The following table contains the work function and surface energy of 7 films with (001) faces. None of the values are measured. They were obtained from calculations with PBE in Quantum ESPRESSO 7.5.

```
crystal     crystal structure    film  work function (eV)  surface energy (J/m²)
WO2(001)             P4_2/mnm   6.8 Å               4.054                   1.57
AlAg(001)            I4_1/amd  10.5 Å               4.494                   0.94
Cu2Sb(001)             P4/nmm   6.1 Å               4.731                   0.40
Fe(001)                   bcc   9.9 Å               3.901                   2.46
Ag(001)                   fcc   8.3 Å               4.166                   0.83
NbPS(001)                Immm  18.0 Å               5.102                   1.17
HfNi(001)                Cmcm   8.1 Å               4.043                   2.00
```

Crystals with a higher surface energy tend to have a smaller work function, although the relation is not strict. The comparison of NbPS(001) with Ag(001) runs against this pattern. Although NbPS(001) has a higher surface energy (1.17 J/m² versus 0.83 J/m²), its work function of 5.102 eV is larger than that of Ag(001) (4.166 eV).